The table lists the distance to the site's neighbours and maximum gap near the Fermi level of 13 point defects in crystals that contain antimony, as calculated with r2SCAN in the unnamed code.

```
crystal        crystal structure                                             defect  mean distance to neighbours (Å)  max. gap near the Fermi level (eV)
AlGa5SbAs5                  P3m1                                              5% Ge                            2.428                                0.30
InSb                 zinc blende                         Li-doped, cell of 32 atoms                            2.690                                0.31
MgTiNi2Sb2                 I-42d                         Cu-doped, cell of 24 atoms                            2.627                                0.38
GaCdSbS                      R3m                         Ge-doped, cell of 28 atoms                            2.591                                0.46
Ga3Sb2P                     Imm2                                           11.1% Te                            2.711                                0.49
BSb                  zinc blende                         Si-doped, cell of 32 atoms                            2.522                                0.51
GaSb                 zinc blende                         Be-doped, cell of 32 atoms                            2.472                                0.64
Bi2Sb2Te2SeS3                  –                                    12.5% Si, sheet                            2.160                                0.68
ScPtSb              half-Heusler                         Ca-doped, cell of 48 atoms                            2.885                                0.75
Al4SbAs3                   P-42m  6.25% Si, +1.5% biaxial strain in the (001) plane                            2.487                                0.84
Bi3SbTe3Se3                    –                   I-doped, sheet, cell of 20 atoms                            3.266                                0.90
BiSbTeSe2                      –                   I-doped, sheet, cell of 35 atoms                            3.396                                1.06
PbSb2O6                    P-31m                          W-doped, cell of 54 atoms                            1.968                                1.91
```

Between distance to the site's neighbours and maximum gap near the Fermi level, no clear connection can be made out for these crystals. For I-doped BiSbTeSe2, a distance to the site's neighbours of 3.396 Å is calculated, which is the largest in the table. The smallest distance to the site's neighbours is that of W-doped PbSb2O6, 1.968 Å.